**Volume per atom and density for a set of crystals of space group Pmmm**

The table below lists the volume per atom and density of 11 crystals of space group Pmmm, which we calculate with CHGNet 0.3.0 in the chgnet package. Unlike the other values, the mean atomic mass follows from the formula and requires no calculation.

```
crystal      volume per atom (Å³)  mean atomic mass (u)  density (g/cm³)
Hf3WO8                      10.95                  70.6           10.703
MnCoNi2                     11.07                  57.8            8.674
Fe3CoNi2                    11.24                  57.3            8.468
Ta5NbC6                     11.29                  89.1           13.108
Fe2Co3Ni2Pt                 11.63                  75.1           10.725
TaNbO4                      12.16                  56.3            7.691
FeCoNiPd                    12.27                  70.0            9.470
MnFeNi3Pd3                  13.06                  75.8            9.634
BaSrZrTiO6                  13.87                  46.0            5.507
Ba2LaCu3O7                  14.23                  55.1            6.428
Mg2Cd2TeS3                  21.73                  62.2            4.750
```

The density is highest for Ta5NbC6, at 13.108 g/cm³, and lowest for Mg2Cd2TeS3, at 4.750 g/cm³. The density and the mean atomic mass largely go together: a higher density usually comes with a higher mean atomic mass. The tendency does not hold for TaNbO4 and Mg2Cd2TeS3. With 7.691 g/cm³ against 4.750 g/cm³, TaNbO4 has the higher density, yet its mean atomic mass is lower: 56.3 u against 62.2 u. Although the atoms of Mg2Cd2TeS3 are heavier than those of TaNbO4, Mg2Cd2TeS3 has the lower density. The volume per atom explains this: 21.73 Å³ for Mg2Cd2TeS3 against 12.16 Å³ for TaNbO4.